Table of lattice parameters a for crystals of space group Fm-3m that contain potassium

VASP was used with PBEsol to calculate lattice parameters a. The calculations cover 13 crystals of space group Fm-3m that contain potassium. The table below gives the results. The mean atomic mass is fixed by the composition. The calculations play no part in it.

```
crystal   a (Å)  mean atomic mass (u)
CsK3      10.87                  62.6
K2YAgCl6  10.47                  48.8
K3Ba      10.33                  63.7
K3Na       9.88                  35.1
K2TaCl6    9.79                  52.4
K3Li       9.63                  31.1
RbK2YF6    9.49                  36.7
K2InTlF6   9.27                  51.1
CsK2AlF6   9.06                  35.2
K3Ge       8.44                  47.5
KHf2BiO6   8.17                  70.1
K2TaNbO6   7.97                  44.8
KCd3       7.46                  94.1
```

For CsK3, the lattice parameter a is 10.87 Å. No other crystal in the table reaches this value. At the other end, KCd3 has the smallest lattice parameter a, 7.46 Å. The mean atomic mass does not follow the lattice parameter a in any clear way here. Not all of these crystals are known to be makeable. Some exist only on paper, and calculations of this kind do not settle the question.